Minimum direct gaps of crystals of two elements

The values below are calculated, not measured. They give the minimum direct gaps of 8 crystals of two elements, from TPSS runs in Quantum ESPRESSO. The structures used here come from an earlier relaxation with PBE. Note one point about the mean atomic mass. It is taken from the formula, not calculated.

| crystal | minimum direct gap (eV) | mean atomic mass (u) |
|---|---|---|
| Si3N4 (P31c) | 4.89 | 20 |
| LiI (wurtzite) | 4.72 | 67 |
| ZrO2 (P4_2/nmc) | 4.33 | 41 |
| TiO2 (Fd-3m) | 3.48 | 27 |
| BaO (P4/nmm) | 3.20 | 77 |
| SiO2 (fluorite) | 2.25 | 20 |
| CuCl (wurtzite) | 0.74 | 49 |
| Cu2O (Pn-3m) | 0.44 | 48 |

The minimum direct gap is largest for Si3N4 (4.89 eV) and smallest for Cu2O (0.44 eV). In this table, the minimum direct gap and the mean atomic mass show no clear relation.